# Point defects in crystals that contain aluminium, maximum atomic spin moment and gap between filled and empty levels from calculation

This table gives maximum atomic spin moment and gap between filled and empty levels for 13 point defects in crystals that contain aluminium, all values calculated with TPSS in VASP 6.6.1. Before these calculations, the structures were relaxed with r2SCAN.

| crystal | crystal structure | defect | max. spin moment of an atom (μB) | gap between filled and empty levels (eV) |
|---|---|---|---|---|
| Ga3AlN4 | P3m1 | Al vacancy, cell of 31 atoms | 0.525 | 0.322 |
| Al4SbAs2P | P3m1 | Al vacancy (next to 4 As), cell of 31 atoms | 0.232 | 0.000 |
| Al2Hg3S6 | R3 | Sn-doped, cell of 33 atoms | 0.201 | 0.108 |
| Al4SbAs3 | Pmm2 | Sb interstitial, cell of 33 atoms | 0.189 | 0.000 |
| Al2InSb3 | I-4m2 | H interstitial, cell of 31 atoms | 0.183 | 0.166 |
| AlN | wurtzite | Sn-doped, cell of 48 atoms | 0.156 | 0.000 |
| AlAs | wurtzite | As vacancy, cell of 47 atoms | 0.133 | 0.216 |
| AlAgO2 | R-3m | Ag vacancy, cell of 27 atoms | 0.094 | 0.000 |
| Al2Se3 | R3 | Sb-doped, cell of 40 atoms | 0.073 | 0.000 |
| Al3SbAsP | P3m1 | Sb vacancy, cell of 23 atoms | 0.072 | 0.000 |
| Al3GaP4 | Amm2 | P vacancy (next to 4 Al), cell of 31 atoms | 0.072 | 0.169 |
| Al5As2P3 | I-4m2 | As vacancy, cell of 49 atoms | 0.042 | 0.321 |
| Al4Sb2AsP | R3m | Sb-on-Al antisite (next to 1 As and 3 P), cell of 32 atoms | 0.012 | 0.000 |

Across the table, gap between filled and empty levels does not follow maximum atomic spin moment in any evident way. The Sb-on-Al antisite in Al4Sb2AsP has the smallest maximum atomic spin moment (0.012 μB), and the Al vacancy in Ga3AlN4 the largest (0.525 μB). The maximum atomic spin moment of Sb-doped Al2Se3 (0.073 μB) is close to that of the P vacancy in Al3GaP4 (0.072 μB), while the gap between filled and empty levels is 0.000 eV and 0.169 eV respectively.